Using GPAW 26.7.0 at the r2SCAN+D3(BJ) level, the densities of states near the Fermi level were computed for 11 crystals that contain zinc, and the table below reports them. A prior relaxation with r2SCAN provided the crystal structures on which these calculations are based. The mean atomic mass listed here is derived from the formula, not computed by the workflow.

| crystal | DOS within 0.2 eV of the Fermi level (states/eV per atom) | mean atomic mass (u) |
|---|---|---|
| ZnSe (rock salt) | 0.27 | 72.18 |
| ZnPbSeS (P4/mmm) | 0.19 | 95.90 |
| ZnCuTe2 (P3m1) | 0.48 | 96.03 |
| ZnCu2PbS4 (I-42m) | 0.24 | 65.99 |
| ZnInBiTe (R3m) | 0.03 | 129.19 |
| ZnCuS2 (P3m1) | 0.47 | 48.26 |
| ZnCuO2 (P3m1) | 0.66 | 40.23 |
| ZnSe (NiAs type) | 0.08 | 72.18 |
| LuZn (CsCl type) | 0.63 | 120.17 |
| SrZn2Ge2 (I4/mmm) | 0.18 | 72.73 |
| Zn3P2 (P-3m1) | 0.15 | 51.62 |

Looking at the density of states near the Fermi level column, ZnCuO2 stands at the top with 0.66 states/eV per atom, whereas ZnInBiTe, at 0.03 states/eV per atom, has the lowest density of states near the Fermi level of the table. The density of states near the Fermi level gives little indication of the mean atomic mass here, since the two do not follow each other in any clear way.